# Band gap and surface energy of films with (11-20) faces

The table lists band gap and surface energy for 9 films with (11-20) faces, calculated with PBE in VASP.

| crystal | crystal structure | film | band gap (eV) | surface energy (J/m²) |
|---|---|---|---|---|
| Si3Ge4C(11-20) | P3m1 | 5.7 Å | 0.0 | 0.72 |
| PdPtF6(11-20) | R-3 | 13.2 Å | 0.0 | 0.38 |
| Pb4SeS3(11-20) | R-3m | 10.7 Å | 0.2 | 0.43 |
| Mg3SeO2(11-20) | P-3m1 | 5.0 Å | 0.2 | 0.81 |
| TaNbC2(11-20) | P-6m2 | 4.7 Å | 0.0 | 3.22 |
| TiZnO3(11-20) | R3c | 5.1 Å | 2.7 | 0.90 |
| La2Au2SnAs(11-20) | P-6m2 | 9.4 Å | 0.0 | 0.73 |
| BP(11-20) | wurtzite | 11.2 Å | 0.9 | 1.60 |
| ZrTiN2(11-20) | R-3m | 9.4 Å | 0.0 | 2.46 |

Surface energy is highest for TaNbC2(11-20) (3.22 J/m²) and lowest for PdPtF6(11-20) (0.38 J/m²). In this set, surface energy does not follow band gap in any clear way.